Calculated lattice parameter c and band gap of crystals of space group I4mm that contain chlorine

The lattice parameter c and band gap below were calculated for 7 crystals of space group I4mm that contain chlorine with PBE, using GPAW 26.7.0.

```
crystal     c (Å)  band gap (eV)
K2WBr5Cl    10.28           0.00
K2WBrCl5    10.17           0.00
K2OsBrCl5   10.16           0.00
K2ReICl5    10.48           0.99
Cs2SnICl5   10.64           1.68
Li3AgBrCl3  12.18           2.31
BaCa3Cl4F4  14.16           5.57
```

As lattice parameter c rises, band gap mostly rises too. The 4 entries that contain potassium average 0.25 eV in band gap, against 3.19 eV for all other entries.